**Computed refractive index, static permittivity, volume per atom and minimum optical phonon frequency for a set of crystals of space group I4_1/amd**

Using VASP 6.6.1, we computed the refractive index, static permittivity, volume per atom and minimum optical phonon frequency of 10 crystals of space group I4_1/amd at the PBEsol level. The results are listed in the table.

```
crystal  long-wavelength refractive index  static relative permittivity  volume per atom (Å³)  min. optical phonon at Γ (cm⁻¹)
ScPO4                               1.960                          11.4                10.456                              119
LuTaO4                              1.998                          15.7                13.756                               61
LiGaO2                              2.002                          20.8                 8.723                              173
ScNO4                               2.052                          16.8                 9.486                               52
ScAsO4                              2.059                          13.2                11.605                               83
LiInO2                              2.100                          23.1                10.908                              126
ScSbO4                              2.205                          22.0                12.974                               43
TaBO4                               2.278                          14.3                 8.855                              153
ScAgO2                              2.579                          88.9                12.281                              -29
HfSiS4                              2.963                          14.7                20.381                              -53
```

The volume per atom and the minimum optical phonon frequency are inversely correlated: where the volume per atom is larger, the minimum optical phonon frequency is usually lower. This trend is not without exceptions. LuTaO4 has a larger volume per atom than ScAgO2 (13.756 Å³ against 12.281 Å³), yet its minimum optical phonon frequency is higher (61 cm⁻¹ against -29 cm⁻¹). A further exception concerns ScAsO4 and ScNO4: ScAsO4 has the larger volume per atom (11.605 Å³ against 9.486 Å³), yet its minimum optical phonon frequency of 83 cm⁻¹ is higher than the 52 cm⁻¹ found for ScNO4. Along the series ScNO4 52 cm⁻¹, ScPO4 119 cm⁻¹, ScAsO4 83 cm⁻¹, ScSbO4 43 cm⁻¹, in which a single element is replaced by the next member down its group, the minimum optical phonon frequency does not change monotonically. With a minimum optical phonon frequency of 173 cm⁻¹, LiGaO2 stands at the upper end of the range, while HfSiS4, at -53 cm⁻¹, marks the lower end. As is customary, the table gives imaginary phonon frequencies with a negative sign, and each of them signals that the structure in this form is unstable.